Table 1 gives calculated values of volume per atom, density and formation energy for 9 crystals that contain molybdenum. The calculations used AM05 and were run in VASP.

```json
[
  {"crystal": "Ti2MoSiC2", "structure": "P-6m2", "volume per atom (Å³)": 11.601, "density (g/cm³)": 5.82, "formation energy (eV/atom)": -0.7062},
  {"crystal": "MoSi2", "structure": "P6_222", "volume per atom (Å³)": 13.130, "density (g/cm³)": 6.41, "formation energy (eV/atom)": -0.6355},
  {"crystal": "WMoSi4", "structure": "P2", "volume per atom (Å³)": 13.160, "density (g/cm³)": 8.25, "formation energy (eV/atom)": -0.5410},
  {"crystal": "Ta2Mo2Si5Ge3", "structure": "Amm2", "volume per atom (Å³)": 14.317, "density (g/cm³)": 8.82, "formation energy (eV/atom)": -0.4458},
  {"crystal": "TiMo3", "structure": "Fm-3m", "volume per atom (Å³)": 15.146, "density (g/cm³)": 9.20, "formation energy (eV/atom)": -0.1185},
  {"crystal": "TaMo2", "structure": "CdI2 type", "volume per atom (Å³)": 15.909, "density (g/cm³)": 12.97, "formation energy (eV/atom)": -0.1105},
  {"crystal": "Ta3NbWMo3", "structure": "Cmm2", "volume per atom (Å³)": 16.309, "density (g/cm³)": 14.09, "formation energy (eV/atom)": -0.0794},
  {"crystal": "NbMo3", "structure": "Pm-3n", "volume per atom (Å³)": 16.122, "density (g/cm³)": 9.80, "formation energy (eV/atom)": 0.1382},
  {"crystal": "MoC2", "structure": "P6_222", "volume per atom (Å³)": 8.480, "density (g/cm³)": 7.83, "formation energy (eV/atom)": 1.1302}
]
```

The data show a tendency for the volume per atom and the density to move together. A crystal with a larger volume per atom mostly has a higher density. A counterexample is found in Ti2MoSiC2 and MoC2. With 11.601 Å³ against 8.480 Å³, Ti2MoSiC2 has the larger volume per atom. With 5.82 g/cm³ against 7.83 g/cm³, its density is still lower than that of MoC2. Density is the mean atomic mass divided by the volume per atom. With mass in u and volume in Å³, multiplying by 1.6605 gives g/cm³. The volume per atom is almost identical for Ta3NbWMo3 (16.309 Å³) and NbMo3 (16.122 Å³). The density, by contrast, is 14.09 g/cm³ for Ta3NbWMo3 and 9.80 g/cm³ for NbMo3. Across the table, the volume per atom is largest for Ta3NbWMo3 and smallest for MoC2. The two values are 16.309 Å³ and 8.480 Å³.